Overview of electron affinity, band gap and ionisation energy for films that contain magnesium

Below are 6 films that contain magnesium with their electron affinity, band gap and ionisation energy, as calculated in VASP with SCAN. The crystal structures had been relaxed with PBEsol before these calculations.

```
crystal,crystal structure,film,electron affinity (eV),band gap (eV),ionisation energy (eV)
MgO(001),rock salt,8.4 Å,1.326,4.17,5.500
MgZn2Te3(11-20),P3m1,8.7 Å,3.202,2.42,5.623
MgWO4(110),I4_1/amd,7.1 Å,3.348,4.20,7.548
MgGeN2(11-20),P3m1,9.6 Å,3.998,1.04,5.042
Mg4ZnO5(100),C2/m,8.6 Å,4.102,0.37,4.470
MgGeAs2(010),Pna2_1,4.2 Å,4.173,1.44,5.615
```

The largest band gap in the table belongs to MgWO4(110) (4.20 eV), the smallest band gap to Mg4ZnO5(100) (0.37 eV). There is a rough trend that the ionisation energy is higher where the band gap is larger. MgO(001) and MgZn2Te3(11-20) go the other way. Although the band gap of MgO(001) (4.17 eV) is larger than that of MgZn2Te3(11-20) (2.42 eV), the ionisation energy of MgO(001) (5.500 eV) is lower than that of MgZn2Te3(11-20) (5.623 eV).